## Values of mean nearest-neighbour distance, Poisson's ratio and transverse speed of sound calculated for crystals that contain strontium

The table lists the calculated mean nearest-neighbour distance, Poisson's ratio and transverse speed of sound of 15 crystals that contain strontium. All values were obtained with PET-OMat-S in UPET.

| crystal | mean nearest-neighbour distance (Å) | Poisson's ratio | transverse speed of sound (km/s) |
|---|---|---|---|
| SrLiTiH6 (F-43m) | 1.9782 | 0.255 | 3.127 |
| SrTiNi2Sb2 (R3m) | 2.5634 | 0.256 | 2.556 |
| Na4SrSe2I2 (P4/mmm) | 2.9598 | 0.347 | 1.388 |
| RbKBaSr5 (Amm2) | 4.3132 | 0.287 | 1.266 |
| SrTiGa4 (P6/mmm) | 2.6895 | 0.264 | 2.416 |
| SrZrSi2 (Amm2) | 2.6942 | 0.204 | 3.040 |
| Na3SrYSe4 (P-43m) | 2.8549 | 0.367 | 1.677 |
| SrCaMg4Sb4 (P2/m) | 2.9666 | 0.235 | 2.493 |
| Sr3PCl3 (Pm-3m) | 3.0269 | 0.234 | 2.718 |
| SrCaAsI (Pmm2) | 2.9630 | 0.417 | 1.064 |
| Sr7CaIn2Bi2 (Fmm2) | 3.4228 | 0.290 | 1.547 |
| Sr7Mg (P-6m2) | 4.0908 | 0.326 | 1.339 |
| Sr3Mn2O8 (R-3m) | 1.8864 | 0.319 | 2.678 |
| SrLuFe2O5 (P4/mmm) | 2.1150 | 0.287 | 2.982 |
| SrMg2AsP (P3m1) | 2.7517 | 0.204 | 3.356 |

The highest transverse speed of sound in the table is found for SrMg2AsP, at 3.356 km/s, and the lowest for SrCaAsI, at 1.064 km/s. In general, a higher transverse speed of sound is accompanied by a lower Poisson's ratio. One deviation from the trend is found when Na3SrYSe4 is compared with RbKBaSr5: with a higher transverse speed of sound (1.677 km/s against 1.266 km/s), Na3SrYSe4 nevertheless has a Poisson's ratio that is higher (0.367 against 0.287). A further exception is found for SrLuFe2O5 and SrCaMg4Sb4: SrLuFe2O5 has the higher transverse speed of sound of the two (2.982 km/s against 2.493 km/s), yet its Poisson's ratio (0.287) is higher than that of SrCaMg4Sb4 (0.235).